Here we have 11 crystals of space group Pm. For each one, the maximum zone-centre phonon frequency without LO shift and Young's modulus were calculated with PET-MAD-S 1.6 in UPET.

| crystal | max. phonon at Γ, no LO shift (cm⁻¹) | Young's modulus (GPa) |
|---|---|---|
| ZrV3Si4 | 486.1 | 256.6 |
| NbSiC2 | 814.6 | 244.8 |
| Ge5C3 | 685.2 | 217.6 |
| ZrTiSiGe | 369.4 | 199.5 |
| ScAl2InN4 | 724.8 | 199.2 |
| Ti3MoSi3Ge | 444.7 | 172.6 |
| Al2InSbN4 | 750.9 | 98.8 |
| NaScAl4 | 331.0 | 63.5 |
| Mg6TeSe3S2 | 351.3 | 48.0 |
| Cd4Te2SeS | 251.4 | 35.2 |
| Hf2Te3Se | 196.5 | 34.7 |

ZrV3Si4 has the highest Young's modulus here, 256.6 GPa. Hf2Te3Se has the lowest, 34.7 GPa. Now compare the Young's modulus with the maximum zone-centre phonon frequency without LO shift. Crystals whose Young's modulus is higher mostly have a higher maximum zone-centre phonon frequency without LO shift too. This is a tendency, not a strict rule. ZrV3Si4 and Al2InSbN4 break the pattern. The Young's modulus of ZrV3Si4 is higher: 256.6 GPa against 98.8 GPa. But its maximum zone-centre phonon frequency without LO shift is lower: 486.1 cm⁻¹ against 750.9 cm⁻¹. Now split the table. 3 crystals contain selenium. Their mean Young's modulus is 39.3 GPa. The others average 181.6 GPa. The Young's modulus of ZrTiSiGe is 199.5 GPa. That of ScAl2InN4 is 199.2 GPa, nearly the same. But their maximum zone-centre phonon frequency without LO shift values, 369.4 cm⁻¹ and 724.8 cm⁻¹, are clearly apart.